For 9 crystals of space group Imm2, the table gives minimum direct gaps as calculated with SCAN in GPAW 26.7.0. Before these calculations, all structures had been relaxed with PBE. The mean atomic mass needs no calculation beyond the formula.

| crystal | mean atomic mass (u) | minimum direct gap (eV) |
|---|---|---|
| AlGa2As3 | 65.20 | 1.0 |
| AlGa2P3 | 43.23 | 2.3 |
| AlGa2N3 | 34.74 | 2.8 |
| Al2GaAs2P | 50.75 | 2.0 |
| Al3As2P | 43.63 | 1.9 |
| AlGa2Sb3 | 88.62 | 0.3 |
| Ga3AsP2 | 57.67 | 1.5 |
| Al2Ga3As5 | 63.77 | 1.1 |
| AlGa4P5 | 46.07 | 2.0 |

A higher mean atomic mass tends to go with a smaller minimum direct gap. Against this tendency, Al2GaAs2P has a higher mean atomic mass than Al3As2P (50.75 u against 43.63 u) and yet a larger minimum direct gap (2.0 eV against 1.9 eV). The series AlGa2N3 2.8 eV, AlGa2P3 2.3 eV, AlGa2As3 1.0 eV, AlGa2Sb3 0.3 eV replaces one element by the next in its group, and each step lowers the minimum direct gap.